Debye temperature, minimum optical phonon frequency, mean nearest-neighbour distance and Young's modulus of crystals that contain titanium

The table below holds Debye temperature, minimum optical phonon frequency, mean nearest-neighbour distance and Young's modulus for 15 crystals that contain titanium. All values were calculated with rigid-ion Morse using LAMMPS 22 Jul 2025.

| crystal | elastic Debye temperature (K) | min. optical phonon at Γ (cm⁻¹) | mean nearest-neighbour distance (Å) | Young's modulus (GPa) |
|---|---|---|---|---|
| Ti2SiSnO8 (Pmmm) | 721 | -189.16 | 1.90 | 287.8 |
| SrMgTi2O6 (Fm-3m) | 700 | -172.40 | 2.10 | 250.6 |
| Ba3TiSn2O9 (P4/mmm) | 508 | 89.70 | 2.19 | 230.7 |
| Ti2Sn3O10 (P-42_1m) | 667 | 91.44 | 1.99 | 308.5 |
| Ba3Ti2SnO9 (Cmmm) | 521 | 94.24 | 2.16 | 225.8 |
| MgTiGeO5 (Amm2) | 655 | 103.61 | 1.86 | 209.9 |
| TiSi2GeO8 (Immm) | 851 | 121.37 | 1.84 | 343.1 |
| SrSc2TiO6 (Imm2) | 541 | 130.16 | 2.00 | 158.6 |
| SrSc2TiO6 (R3) | 591 | 134.41 | 2.04 | 188.7 |
| Ti2ZnNiO6 (R3) | 600 | 149.78 | 1.92 | 203.9 |
| ZrTiMn2O6 (R3) | 541 | 162.92 | 2.00 | 172.0 |
| Ti2SiGeO8 (Imm2) | 846 | 166.93 | 1.87 | 349.1 |
| TiSnO4 (Cmmm) | 691 | 196.26 | 1.97 | 314.4 |
| ZrTi3O8 (Cmmm) | 794 | 200.52 | 1.97 | 328.4 |
| TiSiO4 (I-4m2) | 745 | 249.53 | 1.84 | 236.1 |

Of all entries, Ti2SiGeO8 has the highest Young's modulus and SrSc2TiO6 (Imm2) the lowest (349.1 GPa and 158.6 GPa). Where the Debye temperature is higher, the Young's modulus is mostly higher too. SrSc2TiO6 (R3) vs Ba3TiSn2O9: the Debye temperature of SrSc2TiO6 (R3) is higher (591 K vs 508 K), its Young's modulus lower (188.7 GPa vs 230.7 GPa). Contrary to the trend. Another exception: the Debye temperature of TiSiO4 is higher than that of Ti2Sn3O10 (745 K vs. 667 K), yet the Young's modulus of TiSiO4 is lower (236.1 GPa vs. 308.5 GPa).

Phonon table: frequencies listed as negative are imaginary. Any imaginary frequency means the structure is unstable in this form.